Table of band gap and lattice parameter a for crystals of space group P4/mmm

Below are 7 crystals of space group P4/mmm. We calculated their band gap and lattice parameter a with PBEsol+U, using SIESTA.

```
crystal,band gap (eV),a (Å)
BaTiSO2,0.858,4.104
BaCaTi2O6,2.067,3.936
LaTi2AgO6,2.202,3.875
BaSrTi2O6,2.104,5.606
Ba2HfTiO6,2.207,4.092
Ba2TiSnO6,1.637,4.085
CaTi2SnO6,1.889,3.896
```

Of all crystals in the table, BaSrTi2O6 has the largest lattice parameter a (5.606 Å). LaTi2AgO6 has the smallest lattice parameter a (3.875 Å). The band gap does not tell you much about the lattice parameter a here. We see no clear trend. Similar band gap does not mean similar lattice parameter a. BaCaTi2O6 has 2.067 eV and BaSrTi2O6 has 2.104 eV. But the lattice parameter a is 3.936 Å for BaCaTi2O6 and 5.606 Å for BaSrTi2O6.